### Computed volume per atom, formation energy and maximum atomic spin moment of crystals that contain palladium

We calculated the volume per atom, formation energy and maximum atomic spin moment of 16 crystals that contain palladium. The method was PBE, and the program was VASP. The results are in the table. The mean atomic mass came from the formula alone, not from the calculations.

```json
[
  {"crystal": "FePd3Pb2Sb2", "structure": "Cmc2_1", "volume per atom (Å³)": 21.09, "formation energy (eV/atom)": -0.135, "mean atomic mass (u)": 129.13, "max. spin moment of an atom (μB)": 2.66},
  {"crystal": "Fe2Pd9Pt", "structure": "P4/mmm", "volume per atom (Å³)": 14.91, "formation energy (eV/atom)": -0.080, "mean atomic mass (u)": 105.38, "max. spin moment of an atom (μB)": 3.29},
  {"crystal": "Co3Pd2BiAs", "structure": "Fd-3m", "volume per atom (Å³)": 15.36, "formation energy (eV/atom)": 0.114, "mean atomic mass (u)": 96.22, "max. spin moment of an atom (μB)": 0.92},
  {"crystal": "Fe3Ni5PdPt3", "structure": "Pm", "volume per atom (Å³)": 12.90, "formation energy (eV/atom)": -0.131, "mean atomic mass (u)": 96.06, "max. spin moment of an atom (μB)": 3.08},
  {"crystal": "Fe3Pd2BiAs", "structure": "Fd-3m", "volume per atom (Å³)": 16.26, "formation energy (eV/atom)": 0.141, "mean atomic mass (u)": 94.90, "max. spin moment of an atom (μB)": 2.54},
  {"crystal": "BaNiPd3C", "structure": "Pnma", "volume per atom (Å³)": 16.72, "formation energy (eV/atom)": -0.071, "mean atomic mass (u)": 87.88, "max. spin moment of an atom (μB)": 0.00},
  {"crystal": "MnNi4Pd2Pt", "structure": "Pmmm", "volume per atom (Å³)": 13.02, "formation energy (eV/atom)": -0.066, "mean atomic mass (u)": 87.20, "max. spin moment of an atom (μB)": 3.56},
  {"crystal": "NiPd", "structure": "NiAs type", "volume per atom (Å³)": 13.37, "formation energy (eV/atom)": 0.076, "mean atomic mass (u)": 82.56, "max. spin moment of an atom (μB)": 0.82},
  {"crystal": "Co2Ni2CuPd3", "structure": "Pmm2", "volume per atom (Å³)": 12.83, "formation energy (eV/atom)": 0.012, "mean atomic mass (u)": 77.26, "max. spin moment of an atom (μB)": 1.87},
  {"crystal": "GaNi3Cu6Pd4", "structure": "R3", "volume per atom (Å³)": 13.02, "formation energy (eV/atom)": -0.078, "mean atomic mass (u)": 75.20, "max. spin moment of an atom (μB)": 0.00},
  {"crystal": "Ti2Ni3Pd3", "structure": "P6_3/mmc", "volume per atom (Å³)": 13.52, "formation energy (eV/atom)": -0.506, "mean atomic mass (u)": 73.88, "max. spin moment of an atom (μB)": 0.00},
  {"crystal": "Fe2Pd", "structure": "Fmmm", "volume per atom (Å³)": 13.26, "formation energy (eV/atom)": 0.021, "mean atomic mass (u)": 72.70, "max. spin moment of an atom (μB)": 2.79},
  {"crystal": "Fe2CoPd", "structure": "Pmmm", "volume per atom (Å³)": 12.71, "formation energy (eV/atom)": 0.012, "mean atomic mass (u)": 69.26, "max. spin moment of an atom (μB)": 2.84},
  {"crystal": "Mn2CoPd", "structure": "P4/mmm", "volume per atom (Å³)": 13.49, "formation energy (eV/atom)": -0.088, "mean atomic mass (u)": 68.81, "max. spin moment of an atom (μB)": 3.53},
  {"crystal": "Fe2Co3Ni2Pd", "structure": "Pmm2", "volume per atom (Å³)": 11.71, "formation energy (eV/atom)": -0.020, "mean atomic mass (u)": 64.04, "max. spin moment of an atom (μB)": 2.84},
  {"crystal": "FeCoPdB", "structure": "I-4", "volume per atom (Å³)": 10.83, "formation energy (eV/atom)": -0.053, "mean atomic mass (u)": 58.00, "max. spin moment of an atom (μB)": 2.65}
]
```

Mean atomic mass and volume per atom tended to rise together. A higher mean atomic mass usually came with a larger volume per atom. Fe3Ni5PdPt3 went against this. Its mean atomic mass was higher than that of Ti2Ni3Pd3 (96.06 u against 73.88 u). Yet its volume per atom was smaller: 12.90 Å³ against 13.52 Å³. The volume per atom ranged from 10.83 Å³ for FeCoPdB to 21.09 Å³ for FePd3Pb2Sb2.